Crystals of space group R-3c that contain oxygen: lattice parameter a and density

The table below lists the lattice parameter a and density of 11 crystals of space group R-3c that contain oxygen, calculated with PET-MAD-S 1.6+D3(BJ) in UPET 0.3.1. The mean atomic mass is not a result of the calculations. It follows directly from the chemical formula.

| crystal | a (Å) | mean atomic mass (u) | density (g/cm³) |
|---|---|---|---|
| In2O3 | 5.4913 | 55.5 | 7.3 |
| LaGaO3 | 5.5060 | 51.3 | 7.3 |
| Rh2O3 | 5.1499 | 50.8 | 8.0 |
| Ga2O3 | 4.9759 | 37.5 | 6.5 |
| CdCO3 | 4.9338 | 34.5 | 5.0 |
| YAlO3 | 5.2467 | 32.8 | 5.4 |
| LiNbO3 | 5.1614 | 29.6 | 4.7 |
| ZnCO3 | 4.6467 | 25.1 | 4.5 |
| Al2O3 | 4.7508 | 20.4 | 4.0 |
| CaCO3 | 4.9855 | 20.0 | 2.7 |
| MgCO3 | 4.6220 | 16.9 | 3.1 |

At one end of the lattice parameter a range stands LaGaO3 with 5.5060 Å. At the other end stands MgCO3 with 4.6220 Å. The mean atomic mass and the lattice parameter a tend to rise together: where the mean atomic mass is higher, the lattice parameter a is usually larger too. The trend does not hold for every pair. Ga2O3 has the higher mean atomic mass (37.5 u against 29.6 u), yet its lattice parameter a is smaller than that of LiNbO3 (4.9759 Å against 5.1614 Å).